**Calculated median optical transition energy and refractive index at 193 nm of crystals that contain silicon**

The median optical transition energy and refractive index at 193 nm of 9 crystals that contain silicon were computed at the rev-vdW-DF2 level with VASP 6.6.1. The table below gives the results. Some of the crystals here exist only on paper, and the calculations did not indicate which of them can be made.

| crystal | structure | median optical transition energy (eV) | refractive index at 193 nm |
|---|---|---|---|
| Si2Sb2TeS5 | P1 | 3.264 | 1.73 |
| SiSe2 | CdI2 type | 4.547 | 1.73 |
| SiSbS3 | R-3 | 3.629 | 1.96 |
| Si2Sb2Te3S3 | P1 | 2.742 | 1.48 |
| SiPb5O8 | P-1 | 4.825 | 1.72 |
| SiSbTe3 | R-3 | 2.226 | 1.09 |
| SiS2 | CdI2 type | 6.136 | 2.95 |
| SiO2 | CdI2 type | 13.677 | 2.01 |
| SiSbTe2S | P1 | 2.537 | 1.34 |

Across the table, the median optical transition energy ranged from 2.226 eV for SiSbTe3 to 13.677 eV for SiO2. The median optical transition energy mostly rose with the refractive index at 193 nm across the table.

SiSbS3 and SiPb5O8 went against this tendency. SiSbS3 had the higher refractive index at 193 nm (1.96 against 1.72), yet its median optical transition energy (3.629 eV) was lower than that of SiPb5O8 (4.825 eV). Down one group of the periodic table, the median optical transition energy fell steadily: SiO2 13.677 eV, SiS2 6.136 eV, SiSe2 4.547 eV.